Listed are 12 point defects in crystals that contain nitrogen with their distance to the site's neighbours, density of states near the Fermi level, substitution energy and change in volume per atom, each calculated with PBEsol in the unnamed code.

| crystal | crystal structure | defect | mean distance to neighbours (Å) | DOS within 0.4 eV of the Fermi level (states/eV per atom) | substitution energy (eV) | change in volume (%) |
|---|---|---|---|---|---|---|
| Ta6C2N | P312 | Se-doped, cell of 27 atoms | 2.3910 | 0.4 | 4.16 | 4.25 |
| Nb4WCN4 | P3m1 | S-doped, cell of 40 atoms | 2.3274 | 0.2 | −0.31 | 1.84 |
| Ti3CN2 | Immm | Hf-doped, cell of 30 atoms | 2.1774 | 0.3 | 0.30 | 1.79 |
| TiTaCN | R3m | F-doped, cell of 28 atoms | 2.3837 | 0.4 | −1.24 | 1.32 |
| Ta3Nb5N8 | Pm | Zr-doped, cell of 32 atoms | 2.2406 | 0.2 | −1.07 | 0.67 |
| Zr3HfN4 | C2/m | C-doped, cell of 32 atoms | 2.2635 | 0.3 | 1.70 | 0.53 |
| ZrHf3Mo2N6 | R3 | Na-doped, cell of 48 atoms | 2.3609 | 0.4 | 2.54 | 0.11 |
| Ti2AlN | P6_3/mmc | W-doped, cell of 32 atoms | 2.1143 | 0.4 | 1.87 | −0.40 |
| NbN | NiAs type | Al-doped, cell of 36 atoms | 2.1518 | 0.3 | 1.92 | −0.66 |
| WN | WC type | Al-doped, cell of 36 atoms | 2.1262 | 0.5 | −1.65 | −0.68 |
| TaMo3N4 | P-3m1 | Cr-doped, cell of 32 atoms | 2.1476 | 0.4 | 0.09 | −0.96 |
| Ti2NbN3 | I4/mmm | V-doped, cell of 30 atoms | 2.0916 | 0.4 | 0.00 | −1.50 |

The distance to the site's neighbours of Se-doped Ta6C2N, 2.3910 Å, is the largest in the table, and that of V-doped Ti2NbN3, 2.0916 Å, is the smallest. On the whole, the change in volume per atom rises with the distance to the site's neighbours, though not in every case. An exception is Na-doped ZrHf3Mo2N6: its distance to the site's neighbours is larger than that of Hf-doped Ti3CN2 (2.3609 Å against 2.1774 Å), yet its change in volume per atom is smaller (0.11 % against 1.79 %). The 4 crystals that contain carbon have a mean distance to the site's neighbours of 2.3199 Å, the others one of 2.1871 Å. Se-doped Ta6C2N and F-doped TiTaCN have nearly the same distance to the site's neighbours, 2.3910 Å and 2.3837 Å, but clearly different values of change in volume per atom, 4.25 % and 1.32 %.

The defects carry no charge, and their energies assume exchange of atoms with the pure elements.